Computed band gap and formation energy for crystals that contain zinc

Listed below are the band gap and formation energy of 17 crystals that contain zinc, as calculated with PBE+D3(BJ) using GPAW 26.7.0. Mean atomic masses were obtained from the chemical formulas rather than from the calculations.

```
crystal	structure	band gap (eV)	mean atomic mass (u)	formation energy (eV/atom)
Zn2SeS	R3m	1.500	60.45	-0.7598
ZnO	rock salt	0.875	40.69	-1.3324
ZnSe2	Pa-3	0.753	74.44	-0.3488
ZnSn5O6	Cm	0.691	62.91	-1.2830
ZnSnTeSe	R3m	0.368	97.67	-0.2566
ZnSnS3	P3m1	0.330	56.05	-0.5563
ZnSnTe2	P-6m2	0.000	109.82	-0.0885
Zn2HgSbP	P4mm	0.000	96.82	0.1547
ZnSnAs2	R3m	0.000	83.48	-0.1047
ZnHg2SeS2	I-4m2	0.000	101.61	-0.4122
Zn2AsBr	R3m	0.000	71.40	-0.3518
Zn3CdO4	P4mm	0.000	46.57	-0.9143
Zn2Sb2Te5	P-3m1	0.000	112.48	-0.1533
Zn5CdO6	Amm2	0.000	44.61	-1.0706
Zn2Si2Te3Se3	Cm	0.000	80.66	-0.1306
Zn2Ge2Te3Se3	Cm	0.000	89.57	-0.1229
Zn2Sn2Te3Se3	Cm	0.000	98.79	-0.2027
```

With 0.1547 eV/atom, Zn2HgSbP has the highest formation energy of all crystals in the table, whereas the formation energy of ZnO is lowest, at -1.3324 eV/atom. The formation energies and mean atomic masses in the table are broadly correlated: crystals with a higher formation energy mostly show a higher mean atomic mass. Counter to this tendency, the mean atomic mass of Zn2Si2Te3Se3 (80.66 u) is lower than that of ZnHg2SeS2 (101.61 u), even though the formation energy of Zn2Si2Te3Se3 is higher (-0.1306 eV/atom vs -0.4122 eV/atom). The 4 crystals that contain oxygen have a mean formation energy of -1.1501 eV/atom, whereas the mean for the remaining crystals is -0.2564 eV/atom. Along the series Zn2Si2Te3Se3 -0.1306 eV/atom, Zn2Ge2Te3Se3 -0.1229 eV/atom, Zn2Sn2Te3Se3 -0.2027 eV/atom, in which one element is replaced by the one below it in the same group, the formation energy does not change monotonically.